**Electron affinity, band gap and ionisation energy across films that contain nitrogen**

Each row is one of 7 films that contain nitrogen, with its calculated electron affinity, band gap and ionisation energy. The method was revPBE+D3(BJ), and the program was CP2K 2026.2. Before these calculations, each structure was relaxed with PBEsol.

```
crystal           crystal structure    film  electron affinity (eV)  band gap (eV)  ionisation energy (eV)
AlIn2BN4(100)                   I-4  11.4 Å                     4.5            0.4                   4.888
Li2SnN2(11-20)                P-3m1   8.1 Å                     3.5            0.6                   4.124
ZnGeN2(100)                  Pna2_1  10.9 Å                     4.3            1.1                   5.372
ZnSiN2(11-20)                  P3m1   4.6 Å                     4.3            1.2                   5.444
Ga2InN3(100)                 Cmc2_1  14.9 Å                     4.7            1.3                   5.981
GaIn3AsN3(11-20)               P3m1   3.6 Å                     3.8            1.5                   5.289
GaN(10-10)                 wurtzite  11.0 Å                     3.9            1.7                   5.565
```

- At the top for band gap stands GaN(10-10), with 1.7 eV. At the bottom stands AlIn2BN4(100), with 0.4 eV.
- Band gap and ionisation energy go together, as a rule. A larger band gap mostly comes with a higher ionisation energy.
- One exception is GaIn3AsN3(11-20). Its band gap is larger than that of ZnSiN2(11-20), 1.5 eV against 1.2 eV. Yet its ionisation energy is lower, 5.289 eV against 5.444 eV.
- The mean band gap is 1.5 eV for the 3 crystals that contain gallium, and 0.8 eV for the rest.